Effective hole mass and band gap of crystals that contain nitrogen

Listed below are 6 crystals that contain nitrogen with their effective hole mass and band gap, as computed with PBEsol in CP2K 2026.2. The mean atomic mass given in the table derives from the formula alone.

| crystal | structure | mean atomic mass (u) | hole mass (mₑ) | band gap (eV) |
|---|---|---|---|---|
| Ta3SbN4O4 | Cm | 65.39 | 1.198 | 2.03 |
| Al3Ga3As5N | P31m | 56.56 | 0.166 | 0.55 |
| Y3GeN3O2 | Fmm2 | 45.93 | 0.908 | 2.23 |
| Sc2Al2GaInN6 | Cm | 34.37 | 1.213 | 2.26 |
| Al4GaIn2BN8 | Cm | 33.13 | 0.717 | 1.95 |
| Sc4GaN5 | I4/m | 31.96 | 0.388 | 0.50 |

The effective hole mass and the band gap tend to increase together across the table. Although Ta3SbN4O4 has a larger effective hole mass than Y3GeN3O2 (1.198 mₑ and 0.908 mₑ), its band gap of 2.03 eV is smaller than the 2.23 eV of Y3GeN3O2.

As a rule, band gaps obtained with PBEsol fall below the measured ones.